Overview of the calculated band gaps of crystals that contain oxygen

For 9 crystals that contain oxygen, the band gaps were calculated with revTPSS. The calculations were performed with VASP, and the results are collected in the table. The crystal structures were relaxed beforehand with PBE. Mean atomic masses were obtained from the chemical formulas rather than from the calculations.

```
crystal	structure	band gap (eV)	mean atomic mass (u)
TiTa2IrO8	Imm2	0.000	61
LaScO3	Pnma	4.100	46
GeO2	rutile	1.340	35
GaCuO2	P4/mmm	0.000	41
Ti3VO8	Immm	0.000	27
HfW3O8	P1	0.000	72
TiO2	Pbcn	2.676	27
BaCdSO	R3m	1.690	74
TiVO4	P2_1/m	0.443	27
```

The band gap does not follow the mean atomic mass in any clear way for these crystals.